In this exercise we examine 11 crystals of three elements. The table reports their Fermi velocity and degree of spin polarisation near the Fermi level, each calculated with PBEsol as implemented in GPAW.

```
crystal            mean Fermi velocity (×10⁵ m/s)  degree of spin polarisation (%)
Ca2CoAg (P4/mmm)                            2.527                               65
CoAu2Sn (Heusler)                           2.655                               62
Mn2AlW (Heusler)                            2.418                               61
TaFe2W (Heusler)                            3.075                               59
Fe2RuPb (Heusler)                           2.887                               49
MnFe2Co (P4mm)                              2.264                               48
CrMoN2 (P4/mmm)                             3.706                               12
Fe2NiRu (P4/mmm)                            2.336                               11
GaCoCu2 (P4mm)                              3.728                               10
FePdPt2 (I4/mmm)                            3.268                                7
MnFe2Co (P4/mmm)                            2.109                                6
```

For these crystals, knowing the degree of spin polarisation near the Fermi level tells us little about the Fermi velocity. The degree of spin polarisation near the Fermi level is highest for Ca2CoAg, which reaches 65 %, and lowest for MnFe2Co (P4/mmm), which has 6 %.